This table gives the band gaps of 14 crystals that contain zinc as calculated with PBEsol in FLEUR. Mean atomic masses were worked out from the formulas and do not depend on the method of calculation.

| crystal | structure | mean atomic mass (u) | band gap (eV) |
|---|---|---|---|
| K2ZnH4 | I4/mmm | 21.1 | 1.181 |
| MgZn2O3 | Imm2 | 33.8 | 1.425 |
| TiZnN2 | I-42d | 35.3 | 1.628 |
| MnZnO2 | P3m1 | 38.1 | 0.000 |
| ZnGeN2 | P3m1 | 41.5 | 0.000 |
| ZnGeCS | P3m1 | 45.5 | 1.199 |
| MgZnAgSi | F-43m | 56.4 | 0.000 |
| MgZnPI | P3m1 | 61.9 | 0.791 |
| Mn2ZnAg | P4/mmm | 70.8 | 0.000 |
| ZnRu2Si | P4/mmm | 73.9 | 0.000 |
| BaZn2AsP | P3m1 | 74.8 | 0.374 |
| Mn3Zn4Pt | Cmmm | 77.7 | 0.000 |
| MgZnTe2 | P-4m2 | 86.2 | 1.539 |
| MgZnCdTe3 | P3m1 | 97.5 | 0.955 |

The band gap and the mean atomic mass show no clear relation in this table.